Calculated volume per atom and density are given for 9 crystals of space group P1. The calculations were done with PBE in VASP. The mean atomic mass is not a result of the calculations. It follows from the formula.

```
crystal     volume per atom (Å³)  mean atomic mass (u)  density (g/cm³)
BaAlH6                     14.81                  21.3             2.39
Si5C19                      7.72                  15.4             3.30
Zn4Al3Si9                  16.82                  37.2             3.67
ScAsS                      21.12                  50.6             3.98
Zn3Cd2S5                   22.47                  58.1             4.30
NaLaMnMoO6                 14.87                  40.9             4.57
Ga                         20.34                  69.7             5.69
Pr4O                       27.66                 115.9             6.96
Cd5O2                      18.07                  84.9             7.80
```

Of all entries, the volume per atom of Pr4O is largest (27.66 Å³). That of Si5C19 is smallest (7.72 Å³). On the whole, the mean atomic mass is higher in crystals whose volume per atom is larger. The trend is not without exceptions. One exception is ScAsS compared with Cd5O2: ScAsS has the larger volume per atom of the two (21.12 Å³ against 18.07 Å³), yet its mean atomic mass is lower (50.6 u against 84.9 u).